## Table of minimum direct gap and electron affinity for films that contain arsenic

Below are 13 films that contain arsenic. For each, the minimum direct gap and electron affinity were calculated with HSE03, using VASP 6.6.1. The crystal structures had been relaxed beforehand with PBEsol.

```
crystal            crystal structure                    film  minimum direct gap (eV)  electron affinity (eV)
TiRhAs(110)                        –  8 Å, As at the surface                      0.4                     3.8
In2SbAs(110)                       –  9 Å, Sb at the surface                      1.2                     3.6
Al6SbAs2P3(100)                   C2                   6.0 Å                      0.5                     5.1
GaIn2As3(100)                  I-4m2                   6.3 Å                      1.3                     4.5
Ti2Rh2AsP(110)                     –   8 Å, P at the surface                      0.4                     3.7
ZnSiAs2(110)                   I-42d                   7.9 Å                      1.3                     4.4
GaAs(110)                zinc blende                   6.0 Å                      1.3                     4.7
AlIn2Sb2As(11-20)               P3m1                   6.6 Å                      0.8                     4.5
Al2GaSb2As(100)                 Imm2                   4.2 Å                      2.1                     3.5
In3SbAs2(11-20)                 P3m1                   8.8 Å                      1.2                     3.8
AlAs(10-10)                 wurtzite                   6.9 Å                      2.2                     3.7
Ti2Rh2SbAs(110)                    –  8 Å, Sb at the surface                      0.3                     4.1
Al5As3P2(010)                     Cm                   7.9 Å                      2.0                     4.2
```

No clear connection between the minimum direct gap and the electron affinity can be seen here. Among these crystals, the electron affinity of Al6SbAs2P3(100) is largest, namely 5.1 eV. That of Al2GaSb2As(100) is smallest, namely 3.5 eV.